Here we compare 9 crystals of space group R3m that contain chlorine by their band gap and volume per atom. All values come from calculations with PBEsol in Quantum ESPRESSO.

| crystal | band gap (eV) | volume per atom (Å³) |
|---|---|---|
| BaSnPCl | 1.08 | 30.8 |
| Cs2GeI3Cl3 | 0.26 | 36.7 |
| GeSnPCl | 0.00 | 22.6 |
| CsS3Cl | 1.70 | 38.9 |
| SrSnPCl | 1.23 | 28.7 |
| KS3Cl | 1.32 | 27.7 |
| Cs2ZrI3Cl3 | 2.02 | 38.3 |
| NiAgPCl | 0.00 | 16.3 |
| CuRh2N2Cl2 | 0.00 | 13.7 |

The volume per atom and the band gap tend to rise together: a larger volume per atom usually comes with a larger band gap. Cs2GeI3Cl3 runs against this tendency: its volume per atom is larger than that of KS3Cl (36.7 Å³ against 27.7 Å³), yet its band gap is smaller (0.26 eV against 1.32 eV).